For 17 crystals of 5 elements, the table gives the formation energy, mean nearest-neighbour distance and density. These are calculated values, obtained with SevenNet-l3i5 in SevenNet.

```
crystal         structure  formation energy (eV/atom)  mean nearest-neighbour distance (Å)  density (g/cm³)
Cd2Ge2Bi2AsP           P1                       0.048                                2.559            6.195
TaNb3In2Ge4Sb2       I4mm                      −0.162                                2.757            8.744
Mn2Ni2Te2SeS         P3m1                      −0.173                                2.521            6.379
Mg2Zn2Si4P3N5          P1                      −0.664                                1.942            3.406
Na2LiGa3Se3S3        P31m                      −0.773                                2.609            4.080
ZrHfNb2MoN5          Imm2                      −1.125                                2.204            9.138
Rb2KTi3P3Br6        P-62m                      −1.161                                2.676            3.390
MgGa3InCdO8           R3m                      −1.801                                2.046            5.811
Ca6As2IBr3Cl2        Pmm2                      −1.835                                2.908            3.245
TiSiGeSnO8           Imm2                      −2.146                                1.870            5.358
BaLiPrTeO6          F-43m                      −2.202                                2.138            6.437
Hf3SiGe2Sn2O16       Pmm2                      −2.365                                1.937            7.308
ZrHfTi2Pb4O12        I4mm                      −2.409                                2.053            8.136
SrCaTiRuO6           Pmmm                      −2.417                                2.112            5.105
ScAlGaInO6             Cm                      −2.483                                1.881            4.807
ZrHfSiGeO8          I-4m2                      −2.837                                1.776            5.951
ZrHfTiGeO8            I-4                      −2.893                                1.882            6.620
```

The formation energy spans from −2.893 eV/atom for ZrHfTiGeO8 to 0.048 eV/atom for Cd2Ge2Bi2AsP. On the whole, a larger mean nearest-neighbour distance goes with a higher formation energy, but not in every case. The trend does not hold for Ca6As2IBr3Cl2 and Mn2Ni2Te2SeS. With 2.908 Å against 2.521 Å, Ca6As2IBr3Cl2 has the larger mean nearest-neighbour distance, and still its formation energy, at −1.835 eV/atom, is lower than that of Mn2Ni2Te2SeS, at −0.173 eV/atom. The mean formation energy is −2.395 eV/atom for the 9 crystals that contain oxygen and −0.731 eV/atom for all others. For Mg2Zn2Si4P3N5 and Hf3SiGe2Sn2O16, the mean nearest-neighbour distance hardly differs (1.942 Å against 1.937 Å), whereas the formation energy does (−0.664 eV/atom against −2.365 eV/atom).

Calculations of this kind do not show whether all of these crystals can be made. Some of them exist only on paper.